MACE calculations at the MACE-MPA-0 level gave the minimum optical phonon frequency, Young's modulus, lattice parameter a and bulk modulus of 12 crystals of space group Pmm2 that contain nitrogen shown in the table.

<table>
<tr><th>crystal</th><th>min. optical phonon at Γ (cm⁻¹)</th><th>Young's modulus (GPa)</th><th>a (Å)</th><th>bulk modulus (GPa)</th></tr>
<tr><td>TiMoN2</td><td>195.25</td><td>391.91</td><td>2.781</td><td>376.95</td></tr>
<tr><td>TiNbN2</td><td>179.06</td><td>375.64</td><td>2.784</td><td>330.81</td></tr>
<tr><td>AlGaPN</td><td>143.01</td><td>116.63</td><td>3.446</td><td>100.71</td></tr>
<tr><td>NbVCN</td><td>134.54</td><td>304.74</td><td>2.766</td><td>335.60</td></tr>
<tr><td>ZrHfTi2N4</td><td>124.53</td><td>380.81</td><td>3.054</td><td>252.03</td></tr>
<tr><td>V2W2CN3</td><td>99.67</td><td>425.18</td><td>2.778</td><td>403.63</td></tr>
<tr><td>ZrHf2CrN4</td><td>85.41</td><td>286.26</td><td>3.178</td><td>237.08</td></tr>
<tr><td>ScInN2</td><td>84.02</td><td>261.08</td><td>3.268</td><td>168.96</td></tr>
<tr><td>ZrHf2VN4</td><td>82.50</td><td>308.99</td><td>3.178</td><td>247.93</td></tr>
<tr><td>Al3Ga3As5N</td><td>49.52</td><td>79.95</td><td>3.896</td><td>72.88</td></tr>
<tr><td>GaIn3As3N</td><td>39.59</td><td>60.28</td><td>3.993</td><td>64.09</td></tr>
<tr><td>Mo2AsN</td><td>39.30</td><td>146.09</td><td>2.906</td><td>223.92</td></tr>
</table>

Crystals with a higher bulk modulus mostly have a smaller lattice parameter a. The trend is broken by ZrHf2VN4 and Mo2AsN. With 247.93 GPa, ZrHf2VN4 has a higher bulk modulus than Mo2AsN with 223.92 GPa, but the lattice parameter a of ZrHf2VN4 (3.178 Å) is larger than that of Mo2AsN (2.906 Å). GaIn3As3N has the largest lattice parameter a (3.993 Å) and NbVCN the smallest (2.766 Å). It should be kept in mind that these calculations do not establish whether each crystal can be made, and some are known only on paper.